This section turns to 11 crystals of space group C2, whose maximum atomic spin moment and volume per atom were computed with PBE+U as implemented in VASP 6.6.1 and are listed in the table that follows.

| crystal | max. spin moment of an atom (μB) | volume per atom (Å³) |
|---|---|---|
| Mn9Ni3O16 | 4.5 | 11.4 |
| ZnNiTe3O8 | 1.8 | 15.1 |
| Ta2Zn2Cr2O9 | 3.7 | 11.8 |
| SrAlNiO4 | 2.0 | 14.4 |
| V4O3F9 | 1.5 | 13.8 |
| Ca4Fe9O17 | 4.3 | 12.2 |
| SrYFe4O7 | 3.9 | 13.9 |
| Li6Fe5SbO12 | 4.3 | 10.6 |
| Mn2ZnCo2O8 | 3.8 | 11.4 |
| Li5Ni5Cu2O12 | 1.7 | 9.0 |
| MnGa2As3O12 | 3.9 | 15.1 |

For the crystals considered here, knowing the volume per atom says little about the maximum atomic spin moment, as no consistent relation between them can be seen. A close match in volume per atom does not guarantee a similar maximum atomic spin moment: V4O3F9 and SrYFe4O7, with 13.8 Å³ and 13.9 Å³, have a maximum atomic spin moment of 1.5 μB and 3.9 μB respectively. Calculations like these leave open whether all of the crystals can be produced, and a number of them have so far existed only on paper.